## The density, maximum atomic spin moment and volume per atom of crystals that contain antimony

This table brings together 9 crystals that contain antimony and their density, maximum atomic spin moment and volume per atom. The numbers come from PBEsol calculations run in VASP. Keep in mind that the mean atomic mass column is taken from the formula, not from the calculations.

```
crystal              density (g/cm³)  max. spin moment of an atom (μB)  mean atomic mass (u)  volume per atom (Å³)
Ni3Cu2SbO8 (R-3m)               6.37                               0.9                  39.5                10.303
NiSbO3 (R3c)                    6.62                               1.4                  45.7                11.467
MnNi2Sb (P4/mmm)                8.87                               3.4                  73.5                13.756
Co3Pd3Sb2 (P4mm)               10.94                               1.0                  92.4                14.034
Li2Fe2SbP (P4mm)                5.17                               0.3                  46.4                14.884
MnSnSbN (P3m1)                  6.38                               3.0                  77.4                20.118
Mg4Sc2NbVSb4 (C222)             5.40                               2.2                  68.2                20.944
CrSb2 (Pnn2)                    7.46                               2.5                  98.5                21.917
EuPdSb (P6_3/mmc)               8.78                               6.4                 126.7                23.974
```

Looking down the maximum atomic spin moment column, the largest value belongs to EuPdSb (6.4 μB) and the smallest to Li2Fe2SbP (0.3 μB). A larger maximum atomic spin moment mostly goes with a higher mean atomic mass here, although the trend is not strict. MnNi2Sb goes against this: its maximum atomic spin moment is larger than that of Co3Pd3Sb2 (3.4 μB against 1.0 μB), yet its mean atomic mass is lower (73.5 u against 92.4 u). Not all of these crystals are known to be makeable. Calculations like these cannot show that, and some of the crystals exist only on paper.